### Crystals that contain carbon: Young's modulus, formation energy, Debye temperature and mean nearest-neighbour distance

Calculations with SevenNet-l3i5 in SevenNet 0.13.0 gave the Young's modulus, formation energy, Debye temperature and mean nearest-neighbour distance of 10 crystals that contain carbon. The table below shows the results.

| crystal | Young's modulus (GPa) | formation energy (eV/atom) | elastic Debye temperature (K) | mean nearest-neighbour distance (Å) |
|---|---|---|---|---|
| Bi2TeC (Cm) | 60 | 0.76 | 180 | 2.6589 |
| LuRe2SiC (Cmcm) | 128 | −0.45 | 257 | 2.1986 |
| HfNbAlC (P-6m2) | 174 | −0.63 | 380 | 2.4015 |
| TaVSiC (R3m) | 171 | −0.53 | 382 | 2.2112 |
| TiCrAsC (R3m) | 169 | −0.61 | 458 | 2.1647 |
| ZrHf2C2N (P-3m1) | 349 | −1.28 | 513 | 2.2926 |
| HfNbCN (P4/mmm) | 352 | −1.16 | 524 | 2.2564 |
| Ti5AlSiC3 (R3m) | 221 | −0.84 | 640 | 2.2477 |
| NbC (rock salt) | 422 | −0.53 | 688 | 2.2527 |
| TiC (rock salt) | 403 | −0.91 | 888 | 2.1676 |

Among these crystals, the Debye temperature is highest for TiC and lowest for Bi2TeC. The values are 888 K and 180 K. Crystals with a higher Debye temperature mostly have a higher Young's modulus as well. The tendency does not hold for TiCrAsC and HfNbAlC. The Debye temperature of TiCrAsC is higher: 458 K against 380 K. But its Young's modulus is lower: 169 GPa against 174 GPa.